Calculated density of states near the Fermi level and substitution energy of point defects in crystals that contain chlorine

This table gives 7 point defects in crystals that contain chlorine and their density of states near the Fermi level and substitution energy. All values come from PBEsol calculations run in VASP 6.6.1.

```
crystal     crystal structure                      defect  DOS within 0.4 eV of the Fermi level (states/eV per atom)  substitution energy (eV)
Ca2SnPCl3              P4/mmm  Si-doped, cell of 28 atoms                                                       0.10                      1.59
SnPbPCl                   R3m   S-doped, cell of 28 atoms                                                       0.15                     -0.51
Sc2PCl3                P4/mmm  Hf-doped, cell of 24 atoms                                                       0.27                      0.93
Li4FeCuCl8               C2/m  Zn-doped, cell of 28 atoms                                                       0.30                      1.72
Sc7Cl10                  C2/m   P-doped, cell of 34 atoms                                                       0.60                      2.64
RbKWCl6                 F-43m  Bi-doped, cell of 36 atoms                                                       0.65                     -1.06
YZrHCl                    R3m  Sc-doped, cell of 28 atoms                                                       0.87                     -0.13
```

Among these crystals, the substitution energy is highest for P-doped Sc7Cl10 and lowest for Bi-doped RbKWCl6. The values are 2.64 eV and -1.06 eV. The density of states near the Fermi level does not follow the substitution energy in any clear way here.

Only neutral defects are considered. The pure elements serve as the source and sink of the exchanged atoms.